## Minimum optical phonon frequency, lattice parameter a and elastic constant C12 across crystals of space group I-43d

The numbers in this table are calculated, not measured: minimum optical phonon frequency, lattice parameter a and elastic constant C12 for 8 crystals of space group I-43d, from PET-OMat-S runs in UPET 0.3.1.

```json
[
  {"crystal": "Sr4Pb3", "min. optical phonon at Γ (cm⁻¹)": 26.03, "a (Å)": 10.25, "C12 (GPa)": 11.1},
  {"crystal": "Sr4Sn3", "min. optical phonon at Γ (cm⁻¹)": 45.83, "a (Å)": 10.11, "C12 (GPa)": 15.0},
  {"crystal": "Sr4As3", "min. optical phonon at Γ (cm⁻¹)": 57.17, "a (Å)": 9.52, "C12 (GPa)": 15.4},
  {"crystal": "Sr4P3", "min. optical phonon at Γ (cm⁻¹)": 62.83, "a (Å)": 9.29, "C12 (GPa)": 17.8},
  {"crystal": "Si3Sb4", "min. optical phonon at Γ (cm⁻¹)": 47.70, "a (Å)": 9.18, "C12 (GPa)": 33.3},
  {"crystal": "Sn3N4", "min. optical phonon at Γ (cm⁻¹)": 79.65, "a (Å)": 7.53, "C12 (GPa)": 78.8},
  {"crystal": "Hf3As4", "min. optical phonon at Γ (cm⁻¹)": 53.39, "a (Å)": 8.14, "C12 (GPa)": 80.6},
  {"crystal": "Hf3P4", "min. optical phonon at Γ (cm⁻¹)": 63.10, "a (Å)": 7.83, "C12 (GPa)": 87.6}
]
```

In most cases the crystal with the larger lattice parameter a has the lower elastic constant C12. Not every pair follows it. For Hf3As4 the lattice parameter a is 8.14 Å and for Sn3N4 it is 7.53 Å, but the elastic constant C12 of Hf3As4 (80.6 GPa) is higher than that of Sn3N4 (78.8 GPa). Among the crystals, 4 contain strontium. Their mean elastic constant C12 is 14.8 GPa, against 70.1 GPa for the remaining ones.